The table below lists the volume per atom, density and density of states near the Fermi level of 18 crystals that contain mercury, all calculated with PBE in VASP.

| crystal | structure | volume per atom (Å³) | density (g/cm³) | DOS within 0.2 eV of the Fermi level (states/eV per atom) |
|---|---|---|---|---|
| Cs2CdHgH6 | Fm-3m | 16.29 | 5.960 | 0.126 |
| Hg2AsCl | P3m1 | 32.41 | 6.553 | 0.174 |
| HgPbO2 | Pmma | 16.97 | 10.757 | 0.227 |
| CdHgSbCl | P3m1 | 35.88 | 5.441 | 0.230 |
| Ag2HgO2 | I4/mmm | 16.60 | 8.967 | 0.279 |
| HgPt | P4/mmm | 18.16 | 18.088 | 0.281 |
| HgSnBi2 | R3m | 40.11 | 7.631 | 0.281 |
| BeHg2 | Amm2 | 22.05 | 10.296 | 0.291 |
| NiHgAsBr | P3m1 | 24.02 | 7.157 | 0.322 |
| Hg2Sn2Te3Se | P4/mmm | 29.65 | 7.703 | 0.405 |
| HgPdPb4 | I422 | 27.18 | 11.566 | 0.417 |
| InHg | WC type | 27.24 | 9.613 | 0.426 |
| Hg4As2S | P4/mmm | 25.66 | 9.100 | 0.467 |
| KHg2 | Imma | 34.44 | 7.075 | 0.512 |
| Rb5Hg3 | P3m1 | 63.16 | 3.382 | 0.646 |
| AlGaHg2S4 | I-4 | 25.02 | 5.195 | 0.697 |
| MnHg | CsCl type | 18.12 | 11.710 | 0.781 |
| HgBiO2 | P4mm | 19.84 | 9.237 | 1.036 |

For this set of crystals, the density of states near the Fermi level neither rises nor falls in any recognisable way with the volume per atom. The density of states near the Fermi level ranges from 0.126 states/eV per atom for Cs2CdHgH6 up to 1.036 states/eV per atom for HgBiO2.